Here are 6 crystals of space group P3m1 that contain bromine with their lattice parameter c, volume per atom and maximum atomic spin moment. The values come from PBEsol calculations run in VASP 6.6.1.

```
crystal,c (Å),volume per atom (Å³),max. spin moment of an atom (μB)
MnNiAsBr,6.156,16.96,3.36
Mn2PBr,7.549,19.07,3.84
LiCrPBr,6.475,17.37,2.92
Ni2PBr,6.755,17.11,0.50
FeNiAsBr,6.171,15.99,2.21
FeNiPBr,6.149,14.26,0.31
```

Volume per atom and maximum atomic spin moment tend to move together here. The crystals with a larger volume per atom mostly show a larger maximum atomic spin moment. Compare LiCrPBr and MnNiAsBr: LiCrPBr has a volume per atom of 17.37 Å³ and MnNiAsBr one of 16.96 Å³, so LiCrPBr has the larger volume per atom. Its maximum atomic spin moment is smaller, though: 2.92 μB for LiCrPBr, 3.36 μB for MnNiAsBr. The largest maximum atomic spin moment belongs to Mn2PBr (3.84 μB), the smallest to FeNiPBr (0.31 μB). Look at MnNiAsBr and Ni2PBr: volume per atom of 16.96 Å³ and 17.11 Å³, nearly equal, maximum atomic spin moment of 3.36 μB and 0.50 μB, clearly not.